We calculated the effective electron mass, layer spacing and minimum direct gap of 9 sheets that contain tellurium. The method was r2SCAN+D3(BJ). The program was VASP. The results are collected in the table below.

| crystal | form | electron mass (mₑ) | layer spacing (Å) | minimum direct gap (eV) |
|---|---|---|---|---|
| BiSb3Te6 | 2 layers | 0.103 | 10.412 | 0.68 |
| GaIn3Te4 | 3 layers | 0.169 | 8.804 | 0.99 |
| Ga3In3Te2Se4 | 2 layers | 0.164 | 8.566 | 1.46 |
| As2Te3 | 2 layers | 0.087 | 7.281 | 0.74 |
| AsPTe3 | 2 layers | 0.090 | 7.260 | 0.71 |
| InSiTe3 | 2 layers | 0.294 | 7.225 | 0.96 |
| BiTeI | 2 layers | 0.297 | 7.068 | 1.66 |
| MoTeSe | 4 layers | 0.594 | 6.755 | 1.32 |
| WTeSe | 3 layers | 0.361 | 6.696 | 0.80 |

Let us start with the effective electron mass. MoTeSe has the largest effective electron mass in the table, at 0.594 mₑ. As2Te3 has the smallest, at 0.087 mₑ. A pattern appears when we sort by layer spacing. As the layer spacing becomes larger, the effective electron mass mostly becomes smaller. Some crystals may break the pattern. Here is one exception. The layer spacing of GaIn3Te4 is 8.804 Å, and that of AsPTe3 is 7.260 Å. So GaIn3Te4 has the larger layer spacing. But the effective electron mass of GaIn3Te4 is larger: 0.169 mₑ, compared with 0.090 mₑ for AsPTe3. Take the 3 crystals that contain selenium. Their effective electron mass averages 0.373 mₑ. The other crystals average 0.173 mₑ.